Calculated mean nearest-neighbour distance, maximum zone-centre phonon frequency without LO shift and minimum direct gap for crystals of space group P-6m2 that contain sulfur

The table gives mean nearest-neighbour distance, maximum zone-centre phonon frequency without LO shift and minimum direct gap of 9 crystals of space group P-6m2 that contain sulfur. These are calculated values, obtained with PBEsol in the unnamed code.

```
crystal,mean nearest-neighbour distance (Å),"max. phonon at Γ, no LO shift (cm⁻¹)",minimum direct gap (eV)
AlGaIn2S6,2.429,442.84,0.37
Na2LiCuS2,2.508,509.75,0.59
CaLa3As3S,2.883,279.60,0.78
SrLa3As3S,2.907,261.33,0.95
Pb4Se3S,2.933,176.48,1.03
BaLa3As3S,2.935,241.09,1.11
Pb6SeS5,2.888,228.88,1.17
Mg4Se3S,2.572,285.35,2.17
Ca2SeS,2.807,233.49,2.72
```

In most cases, a larger mean nearest-neighbour distance goes with a lower maximum zone-centre phonon frequency without LO shift. The trend fails for SrLa3As3S and Ca2SeS. Of the two, SrLa3As3S has the larger mean nearest-neighbour distance, at 2.907 Å against 2.807 Å. Yet its maximum zone-centre phonon frequency without LO shift of 261.33 cm⁻¹ is higher than the 233.49 cm⁻¹ of Ca2SeS. Grouped by whether they contain selenium: mean maximum zone-centre phonon frequency without LO shift is 231.05 cm⁻¹ for the 4 that do and 346.92 cm⁻¹ for those that do not.